**Density, formation energy and volume per atom across a set of crystals of space group Pm that contain nitrogen**

These 17 crystals of space group Pm that contain nitrogen are listed with their density, formation energy and volume per atom, which we calculated with MACE-MPA-0 in MACE. No calculation is needed for the mean atomic mass, since the formula fixes it.

| crystal | mean atomic mass (u) | density (g/cm³) | formation energy (eV/atom) | volume per atom (Å³) |
|---|---|---|---|---|
| Ti2Ta2CN | 80.61 | 10.17 | -0.873 | 13.2 |
| HfSi5N8 | 30.78 | 4.44 | -1.124 | 11.5 |
| Ti2Nb2CN | 51.26 | 6.42 | -0.876 | 13.3 |
| YScAlInN4 | 41.46 | 5.50 | -1.048 | 12.5 |
| Zr2NbCN2 | 52.56 | 6.78 | -0.929 | 12.9 |
| AlGa5Sb3N3 | 65.24 | 4.76 | -0.118 | 22.7 |
| Hf3Si3N8 | 52.27 | 6.60 | -1.225 | 13.2 |
| ScAl3N4 | 22.74 | 3.27 | -1.468 | 11.6 |
| SiGe4SnN8 | 39.24 | 5.00 | -0.186 | 13.0 |
| AlGa7Sb2N6 | 52.66 | 5.59 | -0.191 | 15.6 |
| YAl3N4 | 28.23 | 3.77 | -1.338 | 12.4 |
| ZrSi2N4 | 29.06 | 3.89 | -1.005 | 12.4 |
| HfSi2GeSn2N8 | 46.91 | 5.69 | -0.508 | 13.7 |
| Al4Ga4As5N3 | 50.22 | 4.60 | -0.374 | 18.1 |
| Ti2V2CN | 37.27 | 5.25 | -0.878 | 11.8 |
| In3AsPN | 77.39 | 5.52 | -0.034 | 23.3 |
| ZrSiGeN4 | 35.42 | 4.41 | -0.750 | 13.3 |

- As the volume per atom goes up, the formation energy mostly goes up with it.
- The trend fails for Hf3Si3N8 and Ti2V2CN. Hf3Si3N8 leads in volume per atom, 13.2 Å³ to 11.8 Å³, and yet its formation energy of -1.225 eV/atom is lower than the -0.878 eV/atom of Ti2V2CN.
- The highest formation energy belongs to In3AsPN, at -0.034 eV/atom, and the lowest formation energy to ScAl3N4, at -1.468 eV/atom.